Maximum gap near the Fermi level and maximum atomic spin moment of point defects in crystals that contain silicon

The table holds 9 point defects in crystals that contain silicon. It lists their maximum gap near the Fermi level and maximum atomic spin moment. CP2K 2026.2 was used to compute these with PBE.

| crystal | crystal structure | defect | max. gap near the Fermi level (eV) | max. spin moment of an atom (μB) |
|---|---|---|---|---|
| Si4SN4O | Cm | N vacancy (site 2 of 2), cell of 29 atoms | 1.20 | 0.4 |
| Si3SnO8 | C2/m | 6.25% N | 1.38 | 1.0 |
| SiGeN2O | P2_1 | 12.5% S | 1.42 | 0.6 |
| ZrHfSi2O8 | I-4m2 | 25% Fe | 1.44 | 3.2 |
| HfSiO4 | F-43m | Ag-doped, cell of 24 atoms | 2.77 | 0.2 |
| Si2N2O | Cmc2_1 | 25% Bi | 2.78 | 0.3 |
| CaSiSnO5 | C2/c | Al-doped, cell of 32 atoms | 3.15 | 0.3 |
| TiSiO4 | F-43m | 25% Al | 4.04 | 0.1 |
| SiO2 | P3_121 | 16.7% B | 5.29 | 0.2 |

The maximum atomic spin moment mostly falls as the maximum gap near the Fermi level grows. A few crystals may break this pattern. Compare ZrHfSi2O8 with 25% Fe with the N vacancy in Si4SN4O. The maximum gap near the Fermi level is larger for ZrHfSi2O8 with 25% Fe, at 1.44 eV against 1.20 eV. The maximum atomic spin moment of ZrHfSi2O8 with 25% Fe, 3.2 μB, is nevertheless larger than that of the N vacancy in Si4SN4O, 0.4 μB. Al-doped CaSiSnO5 and Ag-doped HfSiO4 are also an exception. Al-doped CaSiSnO5 has the larger maximum gap near the Fermi level, with 3.15 eV against 2.77 eV. Yet its maximum atomic spin moment is larger, with 0.3 μB against 0.2 μB. ZrHfSi2O8 with 25% Fe has the largest maximum atomic spin moment in the table, at 3.2 μB. TiSiO4 with 25% Al has the smallest, at 0.1 μB. The maximum gap near the Fermi level hardly differs between SiGeN2O with 12.5% S and ZrHfSi2O8 with 25% Fe. It is 1.42 eV and 1.44 eV. The maximum atomic spin moment is clearly different, at 0.6 μB and 3.2 μB.